**Density, formation energy and mean nearest-neighbour distance of crystals that contain niobium**

PW91 calculations in SIESTA 5.4.2 give the density, formation energy and mean nearest-neighbour distance of the 13 crystals that contain niobium listed here. Mean atomic masses are taken from the formulas, not from the calculations.

```
crystal	density (g/cm³)	mean atomic mass (u)	formation energy (eV/atom)	mean nearest-neighbour distance (Å)
TiNb2N3 (P2/m)	7.3	45.95	-1.4828	2.1744
TaNbP2 (Imm2)	8.7	83.95	-0.9907	2.5417
LuNbO4 (P2_1)	7.7	55.31	-3.2487	2.0279
HfNbN2 (R-3m)	10.9	74.85	-1.6220	2.2378
NbP (NiAs type)	6.4	61.94	-0.9827	2.5524
ZrNbN2 (R-3m)	7.7	53.04	-1.6363	2.2525
KScNb2O6 (P4/mmm)	4.7	36.59	-2.6760	2.1494
Hf2TaNbV8 (R3m)	9.1	86.53	-0.0151	2.6734
TaNbN2 (Imm2)	11.4	75.47	-1.3772	2.2289
TaNb3 (Pm-3n)	10.2	114.92	0.0724	2.7291
ZrHfNb4N6 (C2/m)	8.8	60.45	-1.5005	2.2017
NbNi6Mo (P2_1/m)	9.3	67.63	-0.2196	2.5142
NbW3 (Cmmm)	16.1	161.11	-0.0501	2.7544
```

The largest mean nearest-neighbour distance in the table belongs to NbW3, 2.7544 Å, the smallest to LuNbO4, 2.0279 Å. A higher formation energy tends to go with a larger mean nearest-neighbour distance. Against this tendency, TiNb2N3 has a higher formation energy than ZrNbN2 (−1.4828 eV/atom against −1.6363 eV/atom) and yet a smaller mean nearest-neighbour distance (2.1744 Å against 2.2525 Å). Whether each of these crystals can actually be made is not shown by such calculations, and some are known only on paper.